**Table of work function and density of states near the Fermi level for films that contain silicon**

We ran PBE calculations in CP2K for 17 films that contain silicon and report their work function and density of states near the Fermi level in the following table. Before these calculations, the structures had been relaxed with PBEsol.

| crystal | crystal structure | film | work function (eV) | DOS within 0.2 eV of the Fermi level (states/eV per atom) |
|---|---|---|---|---|
| ZrHfSi2(010) | P2_1/c | 13.8 Å | 2.725 | 0.47 |
| TiVSi2(010) | Cmmm | 8.4 Å | 3.943 | 0.78 |
| LiZrSiAs(100) | P4/nmm | 7.3 Å | 3.964 | 0.46 |
| YNiSi3(100) | Cmmm | 7.8 Å | 4.259 | 0.46 |
| NiRuSiGe(001) | P2_1 | 13.9 Å | 4.288 | 0.45 |
| VWMoSi6(100) | Fmm2 | 9.0 Å | 4.307 | 0.69 |
| NbMoSi4(0001) | – | 9 Å, Mo at the surface | 4.452 | 0.64 |
| TaNbW2Si8(010) | Cmm2 | 4.0 Å | 4.518 | 0.87 |
| HfTiSi4(010) | Amm2 | 5.4 Å | 4.561 | 0.77 |
| CoNiSiGe(001) | P2_1 | 9.0 Å | 4.602 | 0.66 |
| W3Si5Ge(100) | Fmm2 | 4.6 Å | 4.617 | 0.73 |
| NbCoNiSi2(100) | I-4m2 | 7.1 Å | 4.657 | 0.91 |
| Pd2SiGe(100) | Pmn2_1 | 3.5 Å | 4.683 | 0.46 |
| Ni2PtIrSi4(010) | – | 12 Å, Ir at the surface | 4.864 | 0.36 |
| Ni2Si(010) | Pnma | 3.7 Å | 4.877 | 0.96 |
| CoNi2Si6(001) | Immm | 5.7 Å | 5.013 | 0.53 |
| WSi2(101) | I4/mmm | 14.8 Å | 5.163 | 0.36 |

We see no clear connection between the work function and the density of states near the Fermi level among these crystals. Although the work function of TiVSi2(010) (3.943 eV) is close to that of LiZrSiAs(100) (3.964 eV), their density of states near the Fermi level differs clearly, 0.78 states/eV per atom for TiVSi2(010) and 0.46 states/eV per atom for LiZrSiAs(100).